**Values of distance to the site's neighbours and change in volume per atom in tin-doped crystals that contain phosphorus**

What follows is a table of distance to the site's neighbours and change in volume per atom for 6 tin-doped crystals that contain phosphorus, computed with CHGNet 0.3.0 in the chgnet package.

```
crystal     crystal structure                      defect  mean distance to neighbours (Å)  change in volume (%)
NbPO5                  P4/nmm  Sn-doped, cell of 28 atoms                             2.06                 −2.10
AlGaInP3                 P3m1  Sn-doped, cell of 24 atoms                             2.57                  1.91
BP                   wurtzite  Sn-doped, cell of 36 atoms                             2.26                  2.81
NbP                    I4_1md  Sn-doped, cell of 36 atoms                             2.75                  1.74
In3SbP2                  P3m1  Sn-doped, cell of 24 atoms                             2.85                 −0.39
Al5Sb2As2P                 Cm  Sn-doped, cell of 30 atoms                             2.67                 −0.18
```

Of the crystals in the table, Sn-doped In3SbP2 has the largest distance to the site's neighbours (2.85 Å) and Sn-doped NbPO5 the smallest distance to the site's neighbours (2.06 Å). Knowing the change in volume per atom of a crystal here tells you little about its distance to the site's neighbours.